# Films that contain cobalt: work function and density of states near the Fermi level

This table covers 14 films that contain cobalt and gives work function and density of states near the Fermi level for each. The values come from r2SCAN calculations run in VASP 6.6.1. PBE was used for the relaxation that preceded these calculations.

| crystal | crystal structure | film | work function (eV) | DOS within 0.2 eV of the Fermi level (states/eV per atom) |
|---|---|---|---|---|
| CoNi2Si6(001) | Immm | 22.9 Å | 4.882 | 0.2 |
| YCo2B2(101) | I4/mmm | 13.3 Å | 4.834 | 0.4 |
| MnCoPd2(110) | Pmmm | 4.4 Å | 4.727 | 0.5 |
| CoMo2S4(001) | C2/m | 16.1 Å | 5.097 | 0.5 |
| CoSbS(100) | Pmn2_1 | 9.1 Å | 4.918 | 0.6 |
| CoTe2(110) | Pa-3 | 8.9 Å | 4.790 | 0.6 |
| FeCo(11-20) | WC type | 6.2 Å | 4.171 | 0.7 |
| Co2SiGe(100) | C2/m | 5.8 Å | 4.475 | 0.7 |
| Al3CoNiAg(11-20) | P3m1 | 4.2 Å | 4.631 | 0.8 |
| NbAlCo2(110) | P4/mmm | 5.9 Å | 4.370 | 0.8 |
| LaCo2Ge2(101) | I4/mmm | 11.4 Å | 4.506 | 0.8 |
| TiCoSi(001) | Pnma | 13.8 Å | 3.723 | 1.0 |
| Co3Ni2RhIr2(100) | – | 10 Å, Rh at the surface | 4.743 | 1.0 |
| Ta2Co(101) | I4/mcm | 5.8 Å | 4.244 | 1.2 |

No crystal in the table exceeds CoMo2S4(001) in work function, at 5.097 eV. None falls below TiCoSi(001), at 3.723 eV. Where the work function is larger, the density of states near the Fermi level is mostly lower. Compare Co3Ni2RhIr2(100) with FeCo(11-20). The work function is 4.743 eV for Co3Ni2RhIr2(100) and 4.171 eV for FeCo(11-20). The density of states near the Fermi level is 1.0 states/eV per atom and 0.7 states/eV per atom. So Co3Ni2RhIr2(100) has the larger work function and yet the higher density of states near the Fermi level. In work function, MnCoPd2(110) and Co3Ni2RhIr2(100) are close, at 4.727 eV and 4.743 eV. In density of states near the Fermi level they are far apart, at 0.5 states/eV per atom and 1.0 states/eV per atom.